Computed band gaps of crystals that contain oxygen

For 9 crystals that contain oxygen, the band gaps given below were calculated with r2SCAN using VASP. A relaxation with LDA preceded these calculations and supplied the crystal structures. The column for mean atomic mass reflects only the formula of each crystal, not any calculated property.

| crystal | structure | band gap (eV) | mean atomic mass (u) |
|---|---|---|---|
| Ta3VO10 | Pm | 1.33 | 53.8 |
| Ga2CuAgO4 | P3m1 | 0.00 | 46.9 |
| ZrSiO4 | Amm2 | 5.47 | 30.6 |
| Ba2TiNbO6 | P4/mmm | 0.00 | 51.1 |
| SrO | rock salt | 3.72 | 51.8 |
| Cs4WSO6 | P3 | 2.81 | 70.3 |
| Ti3O5 | Cmcm | 0.00 | 27.9 |
| ZrHfSiO6 | P2 | 5.21 | 43.8 |
| FeO | rock salt | 0.00 | 35.9 |

In these crystals, the mean atomic mass and the band gap do not appear to be related in any clear way.